Crystals that contain mercury: band gap, density and effective electron mass

For 10 crystals that contain mercury, the table gives band gap, density and effective electron mass. Everything in it was computed with optB88-vdW in SIESTA.

```
crystal,band gap (eV),density (g/cm³),electron mass (mₑ)
Zn2Cd3HgS6 (P3m1),0.75,4.9,0.107
CdAg2HgAs2S6 (P1),1.12,5.3,0.467
MgHg3Ge2Se8 (C2),0.41,6.0,0.065
AgHgAsS3 (Cc),1.02,5.8,0.576
HgPbS2 (P3m1),0.84,6.2,0.237
Zn2HgSe2S (I-4m2),0.46,6.1,0.057
Mg3HgGe2Se8 (C2),0.85,4.6,0.124
TiHgCO (P3m1),0.93,7.5,0.477
MgHgHF3 (Cmcm),3.12,6.0,0.705
Li2HgSnSe3S (Cm),0.84,4.8,0.146
```

- At the top end for effective electron mass is MgHgHF3 with 0.705 mₑ. At the bottom is Zn2HgSe2S with 0.057 mₑ.
- Going up in effective electron mass, the band gap mostly goes up as well: a larger effective electron mass tends to come with a larger band gap.
- It doesn't hold for HgPbS2 and Mg3HgGe2Se8. With 0.237 mₑ against 0.124 mₑ, HgPbS2 has the larger effective electron mass of the two, yet its band gap (0.84 eV) is smaller than that of Mg3HgGe2Se8 (0.85 eV).
- The mean effective electron mass is 0.098 mₑ among the 4 crystals that contain selenium and 0.428 mₑ among the remaining ones.